Table of electron–phonon coupling constant, volume per atom and phonon-limited resistivity at 300 K for crystals that contain tungsten

The table lists the electron–phonon coupling constant, volume per atom and phonon-limited resistivity at 300 K of 10 crystals that contain tungsten, calculated with r2SCAN in the unnamed code.

```
crystal,electron–phonon coupling λ,volume per atom (Å³),resistivity from phonons at 300 K (μΩ cm)
Ti2TaW5 (I4/mmm),0.647,16.062,12.8
W3Mo (P4/mmm),0.297,15.845,5.5
V3W5 (Im-3m),0.212,14.823,4.7
W3N (P6_322),0.883,13.216,53.1
TaNbRuW (F-43m),0.206,16.116,18.1
TiNiWMo (F-43m),0.899,14.504,50.3
TaWMo (I4mm),0.168,16.393,4.0
VW2Si6 (Fmmm),0.207,13.159,19.2
NbWC2 (P-6m2),0.591,10.959,31.3
Ru3W (P6_3/mmc),0.885,14.046,28.4
```

The largest volume per atom in the table belongs to TaWMo, the smallest volume per atom to NbWC2. A larger volume per atom is, for the most part, accompanied by a lower phonon-limited resistivity at 300 K.

TaNbRuW and V3W5 depart from this pattern. The volume per atom is larger for TaNbRuW (16.116 Å³) than for V3W5 (14.823 Å³), yet the phonon-limited resistivity at 300 K of TaNbRuW, at 18.1 μΩ cm, is higher than the 4.7 μΩ cm found for V3W5. A nearly equal volume per atom, 13.216 Å³ for W3N and 13.159 Å³ for VW2Si6, does not mean a similar phonon-limited resistivity at 300 K. The values are 53.1 μΩ cm and 19.2 μΩ cm. Averaged over the 3 crystals that contain tantalum, the volume per atom is 16.190 Å³. Over the remaining crystals it is 13.793 Å³.